Formation energy and mean nearest-neighbour distance of crystals that contain cadmium

For 12 crystals that contain cadmium, formation energy and mean nearest-neighbour distance were calculated with PBE, using VASP. The table gives the results. Unlike the other columns, the mean atomic mass needs no calculation. The formula fixes it.

| crystal | structure | formation energy (eV/atom) | mean nearest-neighbour distance (Å) | mean atomic mass (u) |
|---|---|---|---|---|
| Cd3HgTe3Se | Cm | −0.4017 | 2.787 | 125 |
| Mg3Cd5Te8 | Cm | −0.6124 | 2.835 | 103 |
| Mn2Cd2Te3Se | P3m1 | −0.2057 | 2.892 | 100 |
| Cd8Te3Se3S2 | Pm | −0.5369 | 2.670 | 99 |
| CsK3Cd4Sb4 | P2/m | −0.3951 | 3.163 | 99 |
| MgZn2CdTe4 | Pm | −0.5552 | 2.714 | 97 |
| Cd2SnSeS2 | P3m1 | −0.4337 | 2.656 | 81 |
| Cd2Bi2O7 | C2/m | −0.8214 | 2.087 | 69 |
| Zn3Cd3P4 | P-43m | 0.0799 | 2.568 | 66 |
| MgCd2TeO6 | Fm-3m | −1.2317 | 2.101 | 47 |
| Zn4CdO5 | R3m | −1.3165 | 2.012 | 45 |
| ZnAl2In2CdO8 | Imm2 | −1.9502 | 2.004 | 42 |

As a rule, where the mean nearest-neighbour distance is larger, the mean atomic mass is higher too. Against the trend, CsK3Cd4Sb4 has a larger mean nearest-neighbour distance than Cd3HgTe3Se, 3.163 Å against 2.787 Å, and a mean atomic mass that is lower, 99 u against 125 u. The mean nearest-neighbour distance ranges from 2.004 Å for ZnAl2In2CdO8 to 3.163 Å for CsK3Cd4Sb4.